### Crystals that contain gallium: Fermi velocities

Listed are 7 crystals that contain gallium together with their Fermi velocities. The numbers come from calculations with LDA, run in SIESTA 5.4.2. Be aware that the structures were not relaxed with the same method. The relaxation was done earlier with r2SCAN. Unlike the other columns, the mean atomic mass comes from the formula alone and needs no calculation.

| crystal | mean Fermi velocity (×10⁵ m/s) | mean atomic mass (u) |
|---|---|---|
| TiGa3 (P4/mmm) | 4.58 | 64.26 |
| TiGa3 (Cu3Au type) | 5.57 | 64.26 |
| AlGaBiN (Pmm2) | 7.35 | 79.92 |
| YGa3 (Cu3Au type) | 7.78 | 74.52 |
| GaAlSb2 (C222) | 10.26 | 85.06 |
| Li2GaAu (F-43m) | 10.40 | 70.14 |
| GaInSb2 (C222) | 10.69 | 107.02 |

The highest Fermi velocity in the table belongs to GaInSb2, at 10.69 ×10⁵ m/s. At the other end, TiGa3 (P4/mmm) has the lowest Fermi velocity, at 4.58 ×10⁵ m/s. As a rough rule in this set, the higher the mean atomic mass, the higher the Fermi velocity, with some pairs breaking the pattern. Compare AlGaBiN with Li2GaAu. The mean atomic mass is 79.92 u for AlGaBiN and 70.14 u for Li2GaAu, so AlGaBiN has the higher mean atomic mass. Even so, its Fermi velocity is lower: 7.35 ×10⁵ m/s against 10.40 ×10⁵ m/s.